**Crystals that contain lanthanum compared by minimum optical phonon frequency and maximum zone-centre phonon frequency without LO shift**

Below are 8 crystals that contain lanthanum. The minimum optical phonon frequency and maximum zone-centre phonon frequency without LO shift shown for them are MACE-MPA-0 results from MACE. The mean atomic mass is not a calculated result. It follows directly from the formula.

| crystal | min. optical phonon at Γ (cm⁻¹) | mean atomic mass (u) | max. phonon at Γ, no LO shift (cm⁻¹) |
|---|---|---|---|
| La2Mn3Ir3Ge4 (P2/m) | 46.18 | 109 | 253.1 |
| LaNi4Au (P-6m2) | 54.27 | 95 | 238.0 |
| La2AlPtSi2 (Imm2) | 75.74 | 93 | 364.4 |
| La2YAlO6 (Amm2) | 87.85 | 49 | 697.9 |
| LaScO3 (Pnma) | 88.72 | 46 | 623.3 |
| LaY2TiO6 (P3m1) | -116.08 | 46 | 496.1 |
| Li2LaNdO4 (I-4m2) | -208.68 | 45 | 442.7 |
| LaScAl2O6 (I-42m) | -223.73 | 33 | 748.2 |

Now compare the mean atomic mass with the maximum zone-centre phonon frequency without LO shift. Crystals whose mean atomic mass is higher mostly have a lower maximum zone-centre phonon frequency without LO shift. This is a tendency, not a strict rule. Not every pair follows this. For La2YAlO6, the mean atomic mass is 49 u, above the 45 u of Li2LaNdO4. But the maximum zone-centre phonon frequency without LO shift of La2YAlO6 is 697.9 cm⁻¹, which is higher than the 442.7 cm⁻¹ of Li2LaNdO4. If you see a negative phonon frequency below, read it as imaginary. Imaginary frequencies mean the structure is not stable. It would not stay in this form.